# Table of mean nearest-neighbour distance, formation energy and density for crystals of space group Pmm2

I ran SevenNet-l3i5 calculations in SevenNet 0.13.0 for 16 crystals of space group Pmm2, and the table collects the resulting mean nearest-neighbour distance, formation energy and density.

```
crystal,mean nearest-neighbour distance (Å),formation energy (eV/atom),density (g/cm³)
YSc3AlInAs6,2.744,-0.90,5.17
Ga2Cd3Pt3,2.629,-0.29,11.69
La2MnCoSiGe,2.603,-0.58,6.62
Zr3HfS8,2.572,-1.33,4.63
Al5InSb2As4,2.556,-0.33,4.10
Co2Ni2CuPd3,2.539,-0.01,10.12
Al5InAs4P2,2.455,-0.49,3.60
Na5In3O4,2.266,-1.03,3.90
HfTa3Se5O3,2.232,-1.39,7.96
BaZr2PbO6,2.209,-2.82,6.73
BaZrHfPbO6,2.200,-2.89,7.84
ZrHfNb2O8,2.186,-2.79,7.37
TiPbSO2,2.118,-1.78,6.33
Zr3NbO8,2.080,-3.03,5.90
ScTaPb2O6,2.064,-2.35,8.64
GeSn3O8,2.004,-1.60,6.46
```

In this table there is no clear relation between the density and the mean nearest-neighbour distance. Of all the entries, Ga2Cd3Pt3 comes out with the highest density (11.69 g/cm³) and Al5InAs4P2 with the lowest (3.60 g/cm³).